For 6 crystals of space group P6_3/mmc, the volume per atom and basal-plane lattice thermal conductivity at 300 K were calculated with r2SCAN+rVV10, using the unnamed code, and are listed below.

| crystal | volume per atom (Å³) | basal-plane lattice thermal conductivity at 300 K (W/(m K)) |
|---|---|---|
| WTe2 | 25.694 | 28 |
| MoSe2 | 20.651 | 52 |
| WSe2 | 20.667 | 58 |
| MoS2 | 18.073 | 101 |
| WS2 | 18.119 | 199 |
| BN | 8.912 | 338 |

As a tendency, the crystals with the higher basal-plane lattice thermal conductivities at 300 K have the smaller volumes per atom. WSe2 and MoSe2 depart from this tendency. The basal-plane lattice thermal conductivity at 300 K of WSe2 is higher (58 W/(m K) against 52 W/(m K)), but its volume per atom is larger (20.667 Å³ against 20.651 Å³). In the series WS2 199 W/(m K), WSe2 58 W/(m K), WTe2 28 W/(m K), one element moves down a group of the periodic table, and the basal-plane lattice thermal conductivity at 300 K falls at every step. In the table, the basal-plane lattice thermal conductivity at 300 K of BN (338 W/(m K)) is the highest, and that of WTe2 (28 W/(m K)) the lowest.